Values of distance to the site's neighbours and change in volume per atom are given for 16 point defects in crystals that contain silicon. They were obtained from MACE-MPA-0 calculations run in MACE 0.3.16.

| crystal | crystal structure | defect | mean distance to neighbours (Å) | change in volume (%) |
|---|---|---|---|---|
| Si2GeO6 | C2 | 2.78% N | 1.694 | 0.76 |
| SiC | zinc blende | P-doped, cell of 32 atoms | 1.831 | -0.47 |
| SiC2 | P3m1 | 2.78% Ga | 1.866 | 2.23 |
| Si4SnC5 | R3m | Ge-doped, cell of 70 atoms | 2.005 | 0.44 |
| Si3Ge2C | Cm | 25% B | 2.033 | 1.04 |
| Mg2SiO4 | Imma | Cu-doped, cell of 28 atoms | 2.135 | 0.65 |
| SrSi6N8 | Imm2 | Ge-doped, cell of 30 atoms | 2.251 | 5.79 |
| HfSiSe | P4/nmm | C-doped, −1% biaxial strain in the (001) plane, cell of 48 atoms | 2.350 | -1.18 |
| Si | P6_3/mmc | S-doped, cell of 36 atoms | 2.425 | -0.37 |
| SiGe | Cm | 20% As | 2.465 | -0.35 |
| SiGe5 | P3m1 | 10% Ga | 2.465 | 0.05 |
| Si2Ge3Sn | Cm | Ga-doped, cell of 36 atoms | 2.494 | 0.53 |
| Si4GeSn | P3m1 | As-doped, cell of 24 atoms | 2.505 | 0.40 |
| NiPtSi2 | Pmn2_1 | 12.5% Fe | 2.507 | -1.64 |
| Si3Ge | P3m1 | Sb-doped, cell of 36 atoms | 2.597 | 1.01 |
| CaSi | Cmcm | 12.5% Sb | 2.724 | 2.80 |

Of the crystals listed, CaSi with 12.5% Sb has the largest distance to the site's neighbours (2.724 Å) and Si2GeO6 with 2.78% N the smallest (1.694 Å). The data show no systematic dependence of distance to the site's neighbours on change in volume per atom. Crystals that contain carbon (4 in the table) average 1.934 Å in distance to the site's neighbours, against 2.384 Å for the others.